Calculated with PET-OMat-S in UPET, the bulk modulus and maximum zone-centre phonon frequency without LO shift of 19 crystals of three elements are summarized in the following table.

| crystal | structure | bulk modulus (GPa) | max. phonon at Γ, no LO shift (cm⁻¹) |
|---|---|---|---|
| Hf3VO8 | Immm | 207.44 | 782.19 |
| FePdB2 | Amm2 | 221.22 | 722.09 |
| HfZnO3 | R-3 | 152.67 | 641.17 |
| ZnGeN2 | R-3m | 193.05 | 593.84 |
| TiTaMo | Imma | 196.98 | 424.60 |
| ZrVSi2 | Pmn2_1 | 151.24 | 423.49 |
| Ir3RuSi8 | Cmmm | 182.82 | 365.99 |
| Mg5Se2S3 | Cm | 49.94 | 352.88 |
| AlCuRu | I4mm | 162.45 | 294.59 |
| Nb3V3Ru2 | R3m | 209.55 | 279.70 |
| Nb2CoNi | Pmmm | 188.83 | 264.15 |
| CeCoRu | Imma | 128.78 | 255.73 |
| Ni9PtRu2 | P4/mmm | 203.83 | 255.72 |
| Mn2Ni3Pd3 | P4mm | 149.22 | 254.11 |
| Zr2NbGe6 | C222 | 118.71 | 244.61 |
| FeNiPt2 | P2/m | 139.71 | 240.19 |
| BaZn2Ni | R3m | 42.40 | 202.97 |
| YGaAu | P6_3/mmc | 83.60 | 191.47 |
| LuPdSb | half-Heusler | 91.88 | 148.80 |

Crystals with a higher maximum zone-centre phonon frequency without LO shift tend to have a higher bulk modulus as well. Exceptions do occur. HfZnO3 has a higher maximum zone-centre phonon frequency without LO shift than Nb3V3Ru2 (641.17 cm⁻¹ against 279.70 cm⁻¹), yet its bulk modulus is lower (152.67 GPa against 209.55 GPa). At 221.22 GPa, the bulk modulus of FePdB2 is the highest in the table. That of BaZn2Ni, 42.40 GPa, is the lowest.